Below you will find 13 films with (11-20) faces. Their density of states near the Fermi level and mean nearest-neighbour distance were computed with r2SCAN in the unnamed plane-wave code.

| crystal | crystal structure | film | DOS within 0.2 eV of the Fermi level (states/eV per atom) | mean nearest-neighbour distance (Å) |
|---|---|---|---|---|
| V6Mo(11-20) | R-3 | 11.1 Å | 1.4 | 2.48 |
| Ta6Nb(11-20) | R-3 | 12.3 Å | 1.3 | 2.75 |
| ThCd2(11-20) | – | 8 Å, Th at the surface | 1.0 | 3.06 |
| Sc3S2(11-20) | R-3m | 7.1 Å | 0.8 | 2.50 |
| TiSe(11-20) | NiAs type | 10.1 Å | 0.7 | 2.52 |
| ThPb(11-20) | R-3m | 3.5 Å | 0.6 | 3.26 |
| ZrNbN2(11-20) | P-6m2 | 7.7 Å | 0.5 | 2.12 |
| MoN(11-20) | P6_3/mmc | 5.6 Å | 0.5 | 2.07 |
| NbMoN2(11-20) | P-6m2 | 8.7 Å | 0.4 | 2.11 |
| Si3C(11-20) | R3m | 5.1 Å | 0.4 | 1.97 |
| TiTaC2(11-20) | R-3m | 9.3 Å | 0.4 | 2.12 |
| AlCu(11-20) | WC type | 8.3 Å | 0.3 | 2.48 |
| MoSiC2(11-20) | P6_3mc | 4.7 Å | 0.3 | 1.86 |

On the whole, a higher density of states near the Fermi level goes with a larger mean nearest-neighbour distance in this table. Expect some exceptions. Compare V6Mo(11-20) with ThPb(11-20): V6Mo(11-20) has a higher density of states near the Fermi level (1.4 states/eV per atom versus 0.6 states/eV per atom), and still its mean nearest-neighbour distance of 2.48 Å is smaller than the 3.26 Å of ThPb(11-20).

A further counterexample: MoN(11-20) has a higher density of states near the Fermi level than AlCu(11-20) (0.5 states/eV per atom and 0.3 states/eV per atom), yet the mean nearest-neighbour distance of MoN(11-20) is smaller, at 2.07 Å against 2.48 Å for AlCu(11-20). Taking only the 3 crystals that contain carbon, the mean density of states near the Fermi level comes to 0.4 states/eV per atom. The rest of the table gives 0.8 states/eV per atom.